Worked example: Young's modulus, c-axis Drude plasma energy, minimum optical phonon frequency and maximum zone-centre phonon frequency without LO shift for crystals of space group P4/mmm

The Young's modulus, c-axis Drude plasma energy, minimum optical phonon frequency and maximum zone-centre phonon frequency without LO shift of 6 crystals of space group P4/mmm are given below. These values come from calculations with PBE in GPAW.

<table>
<tr><th>crystal</th><th>Young's modulus (GPa)</th><th>c-axis Drude plasma energy (eV)</th><th>min. optical phonon at Γ (cm⁻¹)</th><th>max. phonon at Γ, no LO shift (cm⁻¹)</th></tr>
<tr><td>HfTiC2</td><td>425.90</td><td>3.5</td><td>218</td><td>643.96</td></tr>
<tr><td>TiNbC2</td><td>503.51</td><td>6.0</td><td>257</td><td>595.25</td></tr>
<tr><td>TiAl</td><td>173.04</td><td>4.5</td><td>264</td><td>303.33</td></tr>
<tr><td>ZnNi</td><td>165.74</td><td>7.7</td><td>210</td><td>249.98</td></tr>
<tr><td>CuIr</td><td>193.78</td><td>5.9</td><td>155</td><td>237.03</td></tr>
<tr><td>AgAu</td><td>75.34</td><td>8.1</td><td>91</td><td>146.98</td></tr>
</table>

For AgAu the c-axis Drude plasma energy is 8.1 eV, the highest value in the table. For HfTiC2 it is 3.5 eV, the lowest value. Next we compare the c-axis Drude plasma energy with the maximum zone-centre phonon frequency without LO shift. Crystals with a higher c-axis Drude plasma energy mostly have a lower maximum zone-centre phonon frequency without LO shift. An exception to the trend: TiNbC2 has a higher c-axis Drude plasma energy than TiAl (6.0 eV against 4.5 eV), but a higher maximum zone-centre phonon frequency without LO shift (595.25 cm⁻¹ against 303.33 cm⁻¹).